**Mean nearest-neighbour distance and surface energy across films with (11-20) faces**

The table covers 11 films with (11-20) faces. Each row gives the mean nearest-neighbour distance and surface energy as calculated with r2SCAN+SOC in the unnamed code.

```
crystal            crystal structure    film  mean nearest-neighbour distance (Å)  surface energy (J/m²)
Si6GeC(11-20)                    R3m   5.5 Å                                 2.16                    1.3
KYF4(11-20)                     R-3m   6.0 Å                                 2.23                    0.5
Ga4BSb2As3(11-20)                R3m   4.0 Å                                 2.34                    0.5
MoP(11-20)                   WC type   4.9 Å                                 2.40                    2.3
V6Mo(11-20)                      R-3  11.1 Å                                 2.48                    3.1
Zr2S(11-20)                CdI2 type   7.0 Å                                 2.53                    1.7
BaPdAs(11-20)                  P-6m2   4.3 Å                                 2.64                    0.8
Mg2PtSn(11-20)              P6_3/mmc  11.5 Å                                 2.68                    0.9
BaAgP(11-20)                P6_3/mmc   8.9 Å                                 2.72                    0.8
SrAlGe(11-20)                  P-6m2  10.7 Å                                 2.78                    0.9
AgPtBi2(11-20)                 P-3m1   8.9 Å                                 2.78                    0.6
```

The surface energy does not follow the mean nearest-neighbour distance in any clear way across these crystals.